### Calculated elastic constant C12 and effective electron mass of crystals of space group R-3m

Each of the 9 crystals of space group R-3m in the table was calculated with PBEsol using VASP, and the columns give their elastic constant C12 and effective electron mass.

```
crystal    C12 (GPa)  electron mass (mₑ)
LaTlSe2           23               1.016
Mg2ZnCdS4         57               0.278
NaBiS2            28               0.234
MgCdSe2           41               0.227
RbBiS2            21               0.231
NaCu3O2           87               3.111
GaCuS2            38               0.300
KBiS2             23               0.236
KLaTe2            15               0.527
```

Of the crystals listed, NaCu3O2 has the highest elastic constant C12, 87 GPa, and KLaTe2 the lowest, 15 GPa. No clear trend links the effective electron mass to the elastic constant C12 among the entries listed. The 3 crystals that contain bismuth have a mean elastic constant C12 of 24 GPa, compared with 44 GPa for the rest. The series NaBiS2 28 GPa, KBiS2 23 GPa, RbBiS2 21 GPa replaces a single element by the next one down its group, and each step lowers the elastic constant C12.